# Table of mean nearest-neighbour distance, static permittivity and refractive index for crystals of space group P3_121

Included here are 6 crystals of space group P3_121, each with its mean nearest-neighbour distance, static permittivity and refractive index. The calculations were carried out in VASP 6.6.1 at the PBEsol level.

```
crystal  mean nearest-neighbour distance (Å)  static relative permittivity  long-wavelength refractive index
B2O3                                   1.372                           5.6                             1.701
Al2O3                                  1.736                           7.6                             1.670
Ga2O3                                  1.811                          10.7                             1.893
ZnF2                                   1.906                           6.1                             1.485
SiSe2                                  2.303                          11.4                             2.886
GaAsO4                                 1.729                           6.5                             1.782
```

The values of mean nearest-neighbour distance span from 1.372 Å (B2O3) up to 2.303 Å (SiSe2). In most cases, the entries with a higher static permittivity are also those with a larger mean nearest-neighbour distance.

Al2O3 and ZnF2 go against this tendency. The static permittivity of Al2O3 is higher (7.6 compared with 6.1), but its mean nearest-neighbour distance, at 1.736 Å, is smaller than the 1.906 Å of ZnF2. For B2O3 1.372 Å, Al2O3 1.736 Å, Ga2O3 1.811 Å, the mean nearest-neighbour distance increases without interruption as the changing element moves down its group.